For 11 crystals of three elements, this entry gives band gaps as obtained from PBE calculations in PySCF. Mean atomic masses in the table come directly from the formulas, not from the calculations.

| crystal | structure | mean atomic mass (u) | band gap (eV) |
|---|---|---|---|
| EuSnN2 | P3m1 | 74.7 | 0.000 |
| SnPb3Te4 | P4/mmm | 156.3 | 0.414 |
| Si3PbC4 | P3m1 | 42.4 | 0.496 |
| HfSi7C8 | P3m1 | 29.4 | 1.038 |
| YGaO3 | P6_3/mmc | 41.3 | 2.467 |
| K4SeS4 | P-43m | 40.4 | 1.391 |
| Mo3PC2 | R32 | 57.1 | 0.000 |
| ScTaO4 | P-4m2 | 48.3 | 2.566 |
| GaInS3 | P6_3/mmc | 56.1 | 0.000 |
| TaAg4W3 | Im-3m | 145.5 | 0.000 |
| TaW3Si8 | I4/mmm | 79.8 | 0.000 |

A larger band gap goes, on the whole, with a lower mean atomic mass. SnPb3Te4 runs against this tendency: its band gap of 0.414 eV is larger than that of EuSnN2 (0.000 eV), yet its mean atomic mass, 156.3 u, is higher than the 74.7 u of EuSnN2.